Consider the following 13 elemental crystals. Their shear modulus, mean nearest-neighbour distance and elastic constant C44 were calculated using GPAW at the PBEsol level, and the results are given in the table.

| crystal | structure | shear modulus (GPa) | mean nearest-neighbour distance (Å) | C44 (GPa) |
|---|---|---|---|---|
| Tl | bcc | 7.40 | 3.3219 | 12.78 |
| Hf | fcc | 47.56 | 3.1303 | 67.24 |
| S | P3_121 | 7.34 | 2.0784 | 9.32 |
| Tl | hcp | 5.80 | 3.3674 | 9.59 |
| Mg | P6_3/mmc | 18.79 | 3.1541 | 17.22 |
| Sn | P6_3/mmc | 23.23 | 2.8183 | 18.80 |
| W | bcc | 158.36 | 2.7314 | 153.18 |
| Rh | fcc | 170.57 | 2.6805 | 207.13 |
| C | R-3 | 502.99 | 1.4944 | 482.77 |
| Ca | P6_3/mmc | 8.48 | 3.8490 | 6.30 |
| Cs | fcc | 0.81 | 5.3709 | 1.60 |
| Ca | fcc | 8.36 | 3.8603 | 14.26 |
| C | diamond | 527.45 | 1.5377 | 573.80 |

- Of all the crystals listed, Cs has the largest mean nearest-neighbour distance (5.3709 Å) and C (R-3) the smallest (1.4944 Å).
- Crystals with a larger mean nearest-neighbour distance tend, on the whole, to have a lower elastic constant C44.
- This does not hold for every pair. Although the mean nearest-neighbour distance of Hf (3.1303 Å) is larger than that of S (2.0784 Å), the elastic constant C44 of Hf is higher: 67.24 GPa against 9.32 GPa.